I calculated the outward shift of the neighbours and maximum shift of a host atom of 13 point defects in crystals that contain yttrium with SevenNet-l3i5, using SevenNet 0.13.0, and the values are collected in the table below.

```
crystal    crystal structure                                              defect  mean outward shift of neighbours (Å)  max. shift of a host atom (Å)
LaYO3                    R32           O vacancy (site 1 of 2), cell of 39 atoms                                 0.045                            0.1
Y2TaNbO8                  C2    Nb-on-Y antisite (site 1 of 2), cell of 24 atoms                                -0.067                            0.1
LaYAl2O6                 R32                  La-on-Y antisite, cell of 40 atoms                                 0.103                            0.1
YCu4Au                 F-43m                  Y-on-Cu antisite, cell of 24 atoms                                 0.114                            0.1
YScB2O6                  R-3                         Y vacancy, cell of 39 atoms                                 0.159                            0.2
YSc6AlN8                C2/m  N vacancy (next to 5 Sc and 1 Y), cell of 31 atoms                                 0.122                            0.2
Y2Sc2InN5               R-3m                        Sc vacancy, cell of 29 atoms                                 0.196                            0.2
YSc3AlN5                 R3m           N vacancy (site 3 of 5), cell of 29 atoms                                 0.171                            0.2
Y2TeO6                   R-3                         Y vacancy, cell of 35 atoms                                 0.195                            0.3
LuY3O6                    R3           Y vacancy (site 3 of 3), cell of 29 atoms                                 0.297                            0.3
YCI                        –            Y-on-I antisite, sheet, cell of 24 atoms                                 0.002                            0.6
KYSO                    Pmm2                         O vacancy, cell of 31 atoms                                 0.472                            0.6
Y3AlN4                 P-43m                        Al vacancy, cell of 31 atoms                                 1.187                            1.2
```

I see a general trend: a larger outward shift of the neighbours usually comes with a larger maximum shift of a host atom. One case that goes against this is the Y vacancy in YScB2O6 and the Y-on-I antisite in YCI: the Y vacancy in YScB2O6 has the larger outward shift of the neighbours of the two (0.159 Å against 0.002 Å), yet its maximum shift of a host atom of 0.2 Å is smaller than the 0.6 Å of the Y-on-I antisite in YCI.